The table lists the band gaps of 10 crystals of two elements. The values were calculated with B3PW91 in VASP. All structures were first relaxed with r2SCAN. The values were then calculated on these structures. The mean atomic mass is not a calculated result. It follows from the chemical formula.

| crystal | structure | mean atomic mass (u) | band gap (eV) |
|---|---|---|---|
| BAs | R-3m | 42.9 | 1.356 |
| CaCl2 | rutile | 37.0 | 7.261 |
| CaCl2 | Pnnm | 37.0 | 7.388 |
| InAs | wurtzite | 94.9 | 0.571 |
| Ga2Te3 | Imm2 | 104.4 | 1.344 |
| Ga2S3 | Imm2 | 47.1 | 2.933 |
| Ga2Se3 | Imm2 | 75.3 | 1.884 |
| BP | R-3m | 20.9 | 1.931 |
| CdS | wurtzite | 72.2 | 2.514 |
| CaCl2 | Pbcn | 37.0 | 7.495 |

The band gap of CaCl2 (Pbcn) is 7.495 eV. This is the largest value in the table. The band gap of InAs is the smallest, at 0.571 eV. Crystals with a larger band gap mostly have a lower mean atomic mass. The tendency does not hold for CaCl2 (rutile) and BP. The band gap of CaCl2 (rutile) is larger: 7.261 eV against 1.931 eV. But its mean atomic mass is higher: 37.0 u against 20.9 u. The band gap of BAs and Ga2Te3 is nearly the same (1.356 eV and 1.344 eV). Their mean atomic mass values, 42.9 u and 104.4 u, are clearly apart.